Here we have 13 crystals of four elements, and the table gives their effective electron mass and band gap as we calculate them with rVV10 in VASP 6.6.1. We don't relax the structures in these runs. That step uses PBEsol, a different method, and happens first. The mean atomic mass in the table doesn't come from the calculations. We get it straight from the formula.

```
crystal    structure  electron mass (mₑ)  mean atomic mass (u)  band gap (eV)
Al2GaBN4       I-42m                0.41                    24           3.22
Mg2SiGeN4         Pc                0.30                    26           3.37
Si4GeSnN8         Pm                0.41                    30           2.69
ZnCdC2O6         R32                0.71                    30           3.14
K2MgCl2F2     I4/mmm                0.51                    30           4.63
Mg2SiSnN4         Pc                0.26                    31           2.24
YScGaN3         P3m1                0.37                    41           0.84
BaSrTi2O6         Pm                0.65                    42           1.96
K2CdCl2F2     I4/mmm                0.49                    43           3.34
YSc2InN4       I-4m2                0.30                    44           0.77
K2HgCl2F2     I4/mmm                0.62                    55           1.72
Ga6SbAsP4         Cm                0.08                    62           0.65
AlGaIn4P6         Cm                0.09                    62           0.92
```

The table shows a clear tendency. Crystals whose band gap is larger mostly have a mean atomic mass that is lower. One exception shows up with K2MgCl2F2 and Al2GaBN4: K2MgCl2F2 has the larger band gap (4.63 eV against 3.22 eV), and still its mean atomic mass is higher, 30 u against 24 u. Another pair that doesn't fit is K2CdCl2F2 and Si4GeSnN8. If you put their numbers side by side, the band gap is 3.34 eV for K2CdCl2F2 and 2.69 eV for Si4GeSnN8, so K2CdCl2F2 has the larger band gap. The mean atomic mass, though, is 43 u for K2CdCl2F2 and 30 u for Si4GeSnN8, which makes it higher for K2CdCl2F2. Mg2SiGeN4 and K2CdCl2F2 have almost the same band gap, 3.37 eV and 3.34 eV, but their mean atomic mass differs clearly: 26 u against 43 u. If we split the table, the 3 crystals that contain magnesium average 3.41 eV in band gap, while the rest average 1.93 eV. If we scan the band gap column, K2MgCl2F2 comes out on top and Ga6SbAsP4 ends up at the bottom.